## Crystals of three elements: net spin moments per atom

Here we have calculated the net spin moments per atom for 12 crystals of three elements, using vdW-DF-cx as the method and SIESTA as the program, and collected the results in a table. The geometry of each crystal was taken from a previous relaxation, which used PBE as its method. The values of mean atomic mass are not outcomes of the calculations but follow from the formula of each crystal.

| crystal | mean atomic mass (u) | net moment per atom (μB) |
|---|---|---|
| MnCoB8 (P2/m) | 20 | 0.062 |
| TiCrN2 (P3m1) | 32 | 0.555 |
| MnFeNi (I4mm) | 56 | 0.000 |
| TaMoO4 (P2_1/c) | 57 | 0.486 |
| Mn3Co2Ni (P-3m1) | 57 | 2.178 |
| Fe6Co5Ni (Pmmm) | 57 | 2.169 |
| CaMnSe3 (I4/mcm) | 66 | 0.001 |
| SrCo2As2 (I4/mmm) | 71 | 0.191 |
| Nb2CoCu (P4/mmm) | 77 | 0.000 |
| Co2NiRu3 (P-3m1) | 80 | 0.504 |
| Nb2CoRu (P4/mmm) | 86 | 0.000 |
| MnNi5Ir6 (P4/mmm) | 125 | 0.066 |

The mean atomic mass of MnFeNi (56 u) is almost equal to that of Mn3Co2Ni (57 u), and yet their values of net spin moment per atom are clearly apart: 0.000 μB for MnFeNi and 2.178 μB for Mn3Co2Ni. It is worth checking whether the mean atomic mass and the net spin moment per atom are related, but in this table there is no clear connection between them.